Crystals that contain oxygen, band gaps

I calculated the band gaps of 18 crystals that contain oxygen with r2SCAN in VASP 6.6.1, and the table below lists the results. I used structures relaxed with PBEsol as input for these calculations. The mean atomic mass is determined by the formula and is not a computed result.

| crystal | mean atomic mass (u) | band gap (eV) |
|---|---|---|
| Lu2O3 (P-3m1) | 79.6 | 5.06 |
| Lu3YS3O3 (Pm) | 75.8 | 2.57 |
| IrWO4 (P2_1/c) | 73.3 | 0.00 |
| ScBiSeO2 (Cmcm) | 73.0 | 1.37 |
| FeRuBi2O6 (P4/mmm) | 67.1 | 0.00 |
| NbBiO4 (Cmmm) | 61.0 | 1.57 |
| YTaO4 (C2/c) | 55.6 | 4.51 |
| BaY2MnO5 (Immm) | 50.0 | 0.00 |
| TaAlO4 (P-4m2) | 45.3 | 3.50 |
| Sr2TiNbO6 (I4/m) | 41.2 | 0.00 |
| Ca2FeCl2O2 (I4/mmm) | 34.1 | 0.00 |
| LiMnRhO4 (Imma) | 32.7 | 0.76 |
| Fe2O3 (R-3c) | 31.9 | 0.00 |
| ZrSiO4 (F-43m) | 30.6 | 5.45 |
| MgGeO3 (R-3) | 29.0 | 4.67 |
| K2BrClO6 (R3m) | 29.0 | 4.80 |
| LiMg2Mn3O8 (R3m) | 24.9 | 0.00 |
| MgO (wurtzite) | 20.2 | 4.14 |

Averaged over the 3 crystals that contain iron, the band gap is 0.00 eV. For the rest it is 2.56 eV. There is no clear tendency linking the mean atomic mass to the band gap among these crystals.